For 9 crystals of space group P2_1/c that contain oxygen, the volume per atom, minimum direct gap and effective hole mass were calculated with r2SCAN using VASP, and the table gives the results.

```
crystal    volume per atom (Å³)  minimum direct gap (eV)  hole mass (mₑ)
Bi2O3                    16.625                    2.915             1.2
ScTaO4                   11.950                    3.114             2.5
NbGaO4                    9.954                    2.705             1.6
Na2Zn2O3                 12.716                    1.570             0.8
MnHO2                     8.399                    1.423             2.8
BaZrAl2O6                13.663                    4.688             1.5
YTaO4                    13.119                    3.221             3.2
Ge2O3                    10.953                    2.276             1.7
PbSe2O5                  15.948                    3.653             1.5
```

The volume per atom and the minimum direct gap mostly rise together across the table. Bi2O3 and BaZrAl2O6 run against this tendency: Bi2O3 has the larger volume per atom (16.625 Å³ against 13.663 Å³), yet its minimum direct gap is smaller, 2.915 eV against 4.688 eV.